# Computed refractive index, birefringence, minimum optical phonon frequency and band gap for a set of crystals of space group I4/mmm

The table below collects the calculated refractive index, birefringence, minimum optical phonon frequency and band gap of 15 crystals of space group I4/mmm, obtained with PBEsol in VASP 6.6.1.

| crystal | long-wavelength refractive index | birefringence, extraordinary less ordinary index | min. optical phonon at Γ (cm⁻¹) | band gap (eV) |
|---|---|---|---|---|
| La2TeO2 | 2.659 | -0.2436 | 76.22 | 2.0 |
| Hf2N2O | 2.326 | -0.4370 | 170.68 | 1.8 |
| Sr2TiO4 | 2.248 | -0.0686 | 114.08 | 2.0 |
| SrLi2Ta2O7 | 2.163 | -0.1047 | 71.89 | 2.1 |
| K2CdH4 | 2.154 | -0.1923 | 107.70 | 1.0 |
| Sr2ZrO4 | 2.065 | 0.0290 | -47.10 | 3.2 |
| Sr2HfO4 | 2.035 | 0.0262 | 45.94 | 3.6 |
| BaC2 | 1.901 | 0.1429 | 152.37 | 1.4 |
| Rb2Li2Br2O | 1.807 | 0.0707 | -173.31 | 2.0 |
| K2Na3I5 | 1.798 | -0.0053 | 15.98 | 3.5 |
| K2HgO2 | 1.779 | 0.2235 | 80.74 | 2.2 |
| CsBrF | 1.727 | 0.4366 | 35.38 | 2.6 |
| K2CdCl4 | 1.681 | -0.0340 | -28.60 | 3.2 |
| K2MgH2F2 | 1.588 | 0.0094 | 108.48 | 4.5 |
| Na2MgF4 | 1.373 | -0.0146 | -48.98 | 5.8 |

Crystals with a larger band gap mostly have a lower refractive index. For La2TeO2, the band gap of 2.0 eV exceeds the 1.0 eV of K2CdH4, yet its refractive index is higher, 2.659 against 2.154, contrary to the trend. On average, the refractive index is 1.563 for the 3 crystals that contain fluorine, against 2.051 for the rest. The refractive index ranges from 1.373 for Na2MgF4 to 2.659 for La2TeO2. Calculations with PBEsol usually give band gaps smaller than those measured. A negative phonon frequency in the table should be read as an imaginary one. It follows that a structure showing such a frequency is not stable in its present form.